We calculated the work function and density of states near the Fermi level of 13 films with (11-20) faces that contain titanium with PBE, running the calculations in SIESTA. The table gathers the results. Before these calculations, the crystal structures had been relaxed with a different method, PBEsol.

```
crystal             crystal structure                    film  work function (eV)  DOS within 0.2 eV of the Fermi level (states/eV per atom)
ZrTiVN3(11-20)                   P3m1                   7.6 Å               2.792                                                       0.57
TiTaC(11-20)                      R3m                   6.2 Å               2.853                                                       0.90
Ti2AlN(11-20)                P6_3/mmc                   7.4 Å               2.887                                                       0.62
TiTaSi2(11-20)                  P-6m2                   7.3 Å               3.201                                                       0.74
Ti(11-20)                      P6/mmm                   4.5 Å               3.320                                                       2.14
TiNbCN(11-20)                     R3m                   7.7 Å               3.327                                                       0.43
TiNbN2(11-20)                   P-6m2                   4.4 Å               3.393                                                       0.55
Ti2InC(11-20)                P6_3/mmc                   4.7 Å               3.425                                                       0.85
Zr2Ti3W5C10(11-20)                  –  8 Å, Zr at the surface               3.604                                                       0.47
TiWC2(11-20)                        –  8 Å, Ti at the surface               3.916                                                       0.50
Ti2Sn(11-20)                 P6_3/mmc                   7.0 Å               3.965                                                       1.29
TiWPC(11-20)                      R3m                   9.4 Å               4.040                                                       0.63
TiAl2Ni3(11-20)                 P-3m1                   6.1 Å               4.312                                                       0.62
```

The highest density of states near the Fermi level belongs to Ti(11-20) (2.14 states/eV per atom), the lowest to TiNbCN(11-20) (0.43 states/eV per atom). Knowing the density of states near the Fermi level of a crystal in this table tells you little about its work function. A close match in density of states near the Fermi level does not mean a close match in work function. With 0.62 states/eV per atom and 0.63 states/eV per atom, Ti2AlN(11-20) and TiWPC(11-20) are nearly equal in density of states near the Fermi level, yet their work function is 2.887 eV and 4.040 eV.